Density, formation energy and lattice parameter b of crystals of space group Immm that contain oxygen, as calculated

What you see in the table are the density, formation energy and lattice parameter b of 6 crystals of space group Immm that contain oxygen, calculated with AM05 using SIESTA 5.4.2.

| crystal | density (g/cm³) | formation energy (eV/atom) | b (Å) |
|---|---|---|---|
| Y2TaNbO8 | 6.1 | -3.199 | 6.89 |
| V3SnO8 | 5.3 | -2.231 | 6.45 |
| VSn3O8 | 6.2 | -1.802 | 6.69 |
| K2ZnO2 | 3.3 | -1.207 | 5.26 |
| K2SnO2 | 3.7 | -1.125 | 5.32 |
| K2PbO2 | 4.6 | -1.049 | 5.33 |

Roughly speaking, the crystals that have the larger lattice parameter b are also the ones with the higher density, though there are exceptions. One pair that breaks the pattern is Y2TaNbO8 and VSn3O8. The lattice parameter b of Y2TaNbO8 is 6.89 Å and that of VSn3O8 is 6.69 Å, yet the density of Y2TaNbO8, 6.1 g/cm³, is lower than the 6.2 g/cm³ of VSn3O8. If we split the table, the 3 crystals that contain potassium average 3.9 g/cm³ in density, and the others average 5.9 g/cm³. If you scan the density column, the top value belongs to VSn3O8 with 6.2 g/cm³ and the bottom value to K2ZnO2 with 3.3 g/cm³.